**Formation energy, density of states near the Fermi level and Fermi velocity of crystals of space group I4/mmm**

Using PBEsol in VASP, formation energy, density of states near the Fermi level and Fermi velocity were calculated for 12 crystals of space group I4/mmm, and the table gives the results. Only the formula is needed for the mean atomic mass, so this column is not a calculated result.

```
crystal  formation energy (eV/atom)  DOS within 0.2 eV of the Fermi level (states/eV per atom)  mean Fermi velocity (×10⁵ m/s)  mean atomic mass (u)
Na3In                       −0.0445                                                      0.544                           5.817                 45.95
NbAl2                       −0.1245                                                      0.727                           4.444                 48.96
NbNi3                       −0.3259                                                      0.414                           4.064                 67.25
NbGe3                        0.0622                                                      0.753                           4.861                 77.70
CdCu2                        0.0510                                                      0.287                          11.070                 79.83
NiMo2                        0.2149                                                      1.455                           2.002                 83.53
Cr2Tl                        0.5580                                                      0.928                           2.961                102.79
In2Ag                        0.0101                                                      0.367                          12.211                112.50
Ta2CuRu                     −0.0625                                                      0.711                           4.740                131.63
ZrTa2                        0.0873                                                      1.281                           3.705                151.04
VIr3                        −0.4104                                                      0.739                           4.160                156.90
AgAu2                       −0.0401                                                      0.309                          10.902                167.27
```

The Fermi velocity is highest for In2Ag (12.211 ×10⁵ m/s) and lowest for NiMo2 (2.002 ×10⁵ m/s). The Fermi velocity and the density of states near the Fermi level tend to move in opposite directions: a crystal whose Fermi velocity is higher usually has a lower density of states near the Fermi level. Compare NbGe3 with NbNi3: NbGe3 has the higher Fermi velocity, 4.861 ×10⁵ m/s against 4.064 ×10⁵ m/s, and still its density of states near the Fermi level (0.753 states/eV per atom) is higher than that of NbNi3 (0.414 states/eV per atom).